**Crystals that contain lanthanum: volume per atom, formation energy and density**

Given below are volume per atom, formation energy and density of 12 crystals that contain lanthanum, as calculated with PBE using CP2K. No calculation was needed for the mean atomic mass, which follows directly from the formula.

| crystal | structure | volume per atom (Å³) | formation energy (eV/atom) | mean atomic mass (u) | density (g/cm³) |
|---|---|---|---|---|---|
| LaSc2S4I | P4/mmm | 30.97 | -1.84 | 60.50 | 3.24 |
| CsLaCl4 | R-3m | 34.99 | -2.35 | 68.94 | 3.27 |
| RbKLa2Te4 | C2/m | 40.99 | -1.50 | 114.10 | 4.62 |
| La2V2O9 | C2/m | 13.66 | -2.42 | 40.28 | 4.90 |
| LaScO3 | Pnma | 13.61 | -3.50 | 46.37 | 5.66 |
| LaTiO3 | cubic perovskite | 12.41 | -3.14 | 46.95 | 6.28 |
| La2Ge | P6_3/mmc | 29.49 | -0.52 | 116.82 | 6.58 |
| LaLuAl2O6 | R32 | 10.74 | -3.21 | 46.38 | 7.17 |
| La2Pb | P6_3/mmc | 34.04 | -0.47 | 161.67 | 7.89 |
| La2Pt2SiGe | Imm2 | 23.09 | -1.09 | 128.12 | 9.21 |
| LaYPt4Sn4 | P4mm | 23.21 | -0.72 | 148.30 | 10.61 |
| LaPt2B | P6_222 | 18.01 | -0.89 | 134.97 | 12.44 |

A tendency is seen: as the formation energy rises, the mean atomic mass mostly rises with it. Against this trend, the mean atomic mass of La2V2O9 (40.28 u) is lower than that of LaLuAl2O6 (46.38 u), even though the formation energy of La2V2O9 (-2.42 eV/atom) is higher than that of LaLuAl2O6 (-3.21 eV/atom). A mean formation energy of -3.07 eV/atom is found for the 4 crystals that contain oxygen, against -1.17 eV/atom for the rest. Of all entries, La2Pb has the highest formation energy (-0.47 eV/atom) and LaScO3 the lowest (-3.50 eV/atom).